My calculations with PET-OMat-S in UPET gave the bulk modulus and formation energy of the 8 crystals of space group I4mm shown in the table.

```
crystal      bulk modulus (GPa)  formation energy (eV/atom)
Li4Zr3Ti                     28                      0.0968
WSiGe                       189                     −0.0954
AlCuAg                      107                     −0.1056
TaNbWC3                     309                     −0.2978
AlCoNi                      161                     −0.3023
Ni2Pt2SiGe3                 139                     −0.3033
EuAl3Ga                      61                     −0.3738
LaInRh2Bi                    79                     −0.4402
```

At the top of the range for formation energy is Li4Zr3Ti with 0.0968 eV/atom, and at the bottom is LaInRh2Bi with −0.4402 eV/atom. The bulk modulus and the formation energy do not seem to be related in any clear way here.